### Table of crystals that contain ruthenium with their maximum atomic spin moment and mean nearest-neighbour distance

For 11 crystals that contain ruthenium, the table gives maximum atomic spin moment and mean nearest-neighbour distance. Everything in it was computed with AM05 in VASP.

```
crystal            structure  max. spin moment of an atom (μB)  mean nearest-neighbour distance (Å)
Ru2Si               P6_3/mmc                              0.00                                 2.46
Ru3Pb2Se2               R-3m                              0.31                                 2.54
Mn2CoRuGe2             P-6m2                              2.54                                 2.43
CoNi2Ru                F-43m                              1.64                                 2.45
FeRu                    R-3m                              1.51                                 2.55
FeRu2Pb              Heusler                              3.09                                 2.69
FeRu2Sn              Heusler                              3.05                                 2.66
FeRu                  P4/nmm                              2.28                                 2.49
NiRuGe                P4/nmm                              0.40                                 2.40
TaNbCoRu5               Pmm2                              0.00                                 2.66
BaRuO3      cubic perovskite                              0.72                                 2.16
```

In this set, knowing the mean nearest-neighbour distance doesn't tell you much about the maximum atomic spin moment.